**Point defects in crystals that contain yttrium: calculated defect formation energy, maximum shift of a host atom and outward shift of the neighbours**

Below are calculated values of the defect formation energy, maximum shift of a host atom and outward shift of the neighbours for 11 point defects in crystals that contain yttrium, obtained with PBEsol in VASP 6.6.1.

| crystal | crystal structure | defect | defect formation energy (eV) | max. shift of a host atom (Å) | mean outward shift of neighbours (Å) |
|---|---|---|---|---|---|
| Y3Sc2GaN6 | P3m1 | Y vacancy (site 3 of 3), cell of 35 atoms | 8.76 | 0.19 | 0.174 |
| YIn2N3 | P-3m1 | Y vacancy, cell of 23 atoms | 8.39 | 0.14 | 0.133 |
| Y2ScAlN4 | P2/m | Y vacancy (site 1 of 2), cell of 31 atoms | 8.03 | 0.17 | 0.162 |
| LaYTa2O8 | P2 | O vacancy (site 2 of 4), cell of 23 atoms | 6.65 | 0.24 | -0.133 |
| YIr2Si2 | P4/nmm | Ir-on-Y antisite, cell of 30 atoms | 4.73 | 0.12 | -0.036 |
| CaYPS | Pmmm | S vacancy, −1.6% biaxial strain in the (100) plane, cell of 31 atoms | 4.49 | 0.10 | 0.048 |
| YSc2In2N5 | R-3m | N vacancy (next to 6 Sc), cell of 29 atoms | 4.02 | 0.12 | 0.114 |
| YTaCu2Si4 | P4mm | Cu-on-Ta antisite, cell of 32 atoms | 2.86 | 0.14 | -0.034 |
| YAuPb | half-Heusler | Y-on-Pb antisite, cell of 24 atoms | 1.42 | 0.11 | -0.114 |
| YInN2 | P4/mmm | N vacancy (next to 4 In and 2 Y), cell of 31 atoms | 1.31 | 0.08 | 0.048 |
| Ca2Y2As2C | P-6m2 | Ca-on-Y antisite (3-fold site), cell of 28 atoms | 1.10 | 0.10 | 0.103 |

As a rule, though not in every case, the crystals with a higher defect formation energy are also those with a larger maximum shift of a host atom. The Y vacancy in YIn2N3 and the O vacancy in LaYTa2O8 go against this tendency: with a defect formation energy of 8.39 eV, the Y vacancy in YIn2N3 exceeds the O vacancy in LaYTa2O8 (6.65 eV) in this respect, yet its maximum shift of a host atom, 0.14 Å, is smaller than that of the O vacancy in LaYTa2O8, 0.24 Å. The comparison of the Ir-on-Y antisite in YIr2Si2 and the Cu-on-Ta antisite in YTaCu2Si4 does not fit the tendency either, since the Ir-on-Y antisite in YIr2Si2 has the higher defect formation energy, 4.73 eV against 2.86 eV, while its maximum shift of a host atom is smaller, 0.12 Å against 0.14 Å for the Cu-on-Ta antisite in YTaCu2Si4. Taken as a group, the 3 crystals that contain scandium average 6.94 eV in defect formation energy, against 3.87 eV for all other entries. The defects are neutral, and their energies are for atoms exchanged with the pure elements.